For 18 point defects in crystals that contain silicon, maximum gap near the Fermi level and maximum atomic spin moment were calculated with MS2 using VASP. The results are given below. The geometries are those obtained from an earlier relaxation with r2SCAN.

```
crystal     crystal structure                                      defect  max. gap near the Fermi level (eV)  max. spin moment of an atom (μB)
Si5GeN8                   I-4                                      10% Al                                 3.6                             0.071
SiO2                 P4_12_12                                    12.5% Sb                                 3.1                             0.224
ZrSiGeSnO8                 Pm                                     12.5% N                                 1.5                             0.604
Na2SiO3                Cmc2_1                Si vacancy, cell of 35 atoms                                 2.3                             0.841
MgSiO3                   C2/c                                      25% Sb                                 2.2                             0.208
Si2SnN4                    Pm                  Cr-doped, cell of 28 atoms                                 1.2                             1.734
Si2GeN4                P2_1/m                   C-doped, cell of 28 atoms                                 2.3                             0.364
Si3Ge2SnN8                 Pm                  Cr-doped, cell of 28 atoms                                 1.6                             1.781
Si3GeO8                  Cmmm  Si vacancy (site 1 of 2), cell of 23 atoms                                 3.7                             0.544
MgSiN2                  I-42d                  Sb-doped, cell of 40 atoms                                 1.6                             0.223
SiGe2Sn3N8               Imm2                  Ga-doped, cell of 28 atoms                                 1.0                             0.098
SiGeO4                P-42_1m                Si vacancy, cell of 23 atoms                                 2.8                             0.553
Si3N4                    P31c                   C-doped, cell of 28 atoms                                 3.1                             0.368
SiGe5N8                   I-4  Ge vacancy (site 2 of 2), cell of 27 atoms                                 0.9                             0.543
SiSnC2                  P-4m2                Si vacancy, cell of 31 atoms                                 0.4                             0.372
ZrSiO4                     C2                                      25% Ga                                 2.8                             0.427
Si5Ge7N16                  P1            N interstitial, cell of 29 atoms                                 1.4                             0.340
TiSiC2                    R3m                   B-doped, cell of 28 atoms                                 0.8                             0.246
```

Maximum atomic spin moment and maximum gap near the Fermi level do not follow each other in any evident way here. The Si vacancy in Si3GeO8 and the Ge vacancy in SiGe5N8 have nearly the same maximum atomic spin moment (0.544 μB and 0.543 μB) but clearly different maximum gaps near the Fermi level (3.7 eV and 0.9 eV). Of the crystals in the table, 5 contain tin. Their mean maximum gap near the Fermi level is 1.1 eV, compared with 2.4 eV for the others.